Volume per atom and density of crystals of space group P4/nmm

For 6 crystals of space group P4/nmm, volume per atom and density were calculated with PBE, using VASP. The results are tabulated below.

```
crystal	volume per atom (Å³)	density (g/cm³)
WMo2	15.96	13.03
DyMgF	19.98	5.70
Ta2C	13.54	15.29
LiSm	26.68	4.89
AlAs2	22.77	4.30
GaMo	15.57	8.84
```

In most pairs of crystals, the one with the larger volume per atom has the lower density. WMo2 and GaMo break the pattern. Volume per atom: 15.96 Å³ for WMo2, 15.57 Å³ for GaMo. Density: 13.03 g/cm³ for WMo2, 8.84 g/cm³ for GaMo, so the density of WMo2 is higher.

Despite more volume per atom, WMo2 is denser than GaMo. Its atoms are heavier on average, 125.2 u against 82.8 u. With density equal to mean atomic mass over volume per atom, that explains the difference. At the top of the volume per atom range is LiSm with 26.68 Å³. At the bottom is Ta2C with 13.54 Å³.